The minimum direct gap and effective electron mass of 6 crystals of space group Cccm were obtained from PBEsol calculations run in VASP, and the results are tabulated here. Unlike the other columns, the mean atomic mass followed directly from the chemical formula.

```
crystal   minimum direct gap (eV)  electron mass (mₑ)  mean atomic mass (u)
Ga2CdS4                      0.98                0.13                 54.30
Ga2PbTe4                     0.70                0.14                122.44
BeS2                         1.10                0.27                 24.38
SrGa2Se4                     1.82                0.34                 77.56
CaGa2S4                      2.64                0.47                 43.97
Al2PbS4                      2.59                0.51                 55.63
```

The largest effective electron mass in the table, 0.51 mₑ, was found for Al2PbS4. The smallest, 0.13 mₑ, was found for Ga2CdS4. Crystals with a larger minimum direct gap mostly had a larger effective electron mass as well. One counterexample was Ga2CdS4, whose minimum direct gap of 0.98 eV was larger than that of Ga2PbTe4, at 0.70 eV. Its effective electron mass, 0.13 mₑ, was nevertheless smaller than the 0.14 mₑ found for Ga2PbTe4.